Computed entropy at 298 K, elastic constant C12 and Poisson's ratio of crystals of space group P-4m2

For 9 crystals of space group P-4m2 I computed entropy at 298 K, elastic constant C12 and Poisson's ratio at the PET-OMAD-S level in UPET. The table gives the values.

| crystal | entropy at 298 K (J/(K·mol of atoms)) | C12 (GPa) | Poisson's ratio |
|---|---|---|---|
| InB3P4 | 16.3 | 52.9 | 0.26 |
| Si7Ge | 21.6 | 36.1 | 0.26 |
| InBP2 | 22.2 | 56.0 | 0.27 |
| GaAlP2 | 24.4 | 32.9 | 0.27 |
| Al2SbP | 27.5 | 30.3 | 0.28 |
| AlGa2InAs4 | 34.1 | 26.4 | 0.28 |
| Zn2TeS | 35.4 | 24.1 | 0.29 |
| CdHgS2 | 40.3 | 38.4 | 0.38 |
| MgCdTe2 | 44.0 | 24.0 | 0.37 |

- For the 4 crystals that contain phosphorus, the Poisson's ratio averages 0.27. For all other crystals in the table it averages 0.32.
- In most cases I see a higher entropy at 298 K go along with a higher Poisson's ratio.
- This does not hold for CdHgS2 and MgCdTe2. Although CdHgS2 has the higher Poisson's ratio (0.38 against 0.37), its entropy at 298 K of 40.3 J/(K·mol of atoms) is lower than that of MgCdTe2, 44.0 J/(K·mol of atoms).